We list 16 films that contain zinc in the table below. Each row shows the ionisation energy, electron affinity and band gap of one crystal. These values were computed with HSE06@PBE in GPAW 26.7.0. The geometries come from an earlier relaxation with PBE, a separate method.

| crystal | crystal structure | film | ionisation energy (eV) | electron affinity (eV) | band gap (eV) |
|---|---|---|---|---|---|
| ZnO(11-20) | wurtzite | 8.2 Å | 7.574 | 4.628 | 2.95 |
| MgZn2CdO4(010) | Cm | 6.8 Å | 7.229 | 4.267 | 2.96 |
| MgZnF4(100) | – | 13 Å, F at the surface | 10.857 | 4.264 | 6.59 |
| ZnCdHg2S4(010) | Cm | 6.2 Å | 6.473 | 4.252 | 2.22 |
| ZnSiN2(11-20) | P3m1 | 6.2 Å | 6.398 | 3.756 | 2.64 |
| ZnSe(110) | zinc blende | 8.1 Å | 6.424 | 3.669 | 2.76 |
| ZnCd2Se2S(010) | Cm | 4.2 Å | 6.512 | 3.531 | 2.98 |
| MgZnSe2(11-20) | R3m | 8.3 Å | 6.639 | 3.509 | 3.13 |
| ZnSO4(100) | I-4 | 5.0 Å | 9.645 | 3.503 | 6.14 |
| Zn2SeS(11-20) | R3m | 5.9 Å | 6.602 | 3.450 | 3.15 |
| Zn2TeS(11-20) | R3m | 8.2 Å | 6.047 | 3.428 | 2.62 |
| Zn3Te2S(010) | Cm | 6.3 Å | 5.794 | 3.408 | 2.39 |
| MgZnO2(11-20) | P-6m2 | 5.3 Å | 6.304 | 3.373 | 2.93 |
| Mg2Zn8Te5S5(11-20) | – | 8 Å, Te at the surface | 6.173 | 3.053 | 3.12 |
| Mg2ZnTe2S(11-20) | P3m1 | 4.3 Å | 6.341 | 3.002 | 3.34 |
| ZnTe(11-20) | wurtzite | 4.4 Å | 6.165 | 2.705 | 3.46 |

As a rule, a higher ionisation energy goes with a larger electron affinity in this table. ZnSO4(100) and ZnCdHg2S4(010) go against this tendency. The ionisation energy of ZnSO4(100) is higher, at 9.645 eV against 6.473 eV. Yet its electron affinity is smaller, at 3.503 eV against 4.252 eV.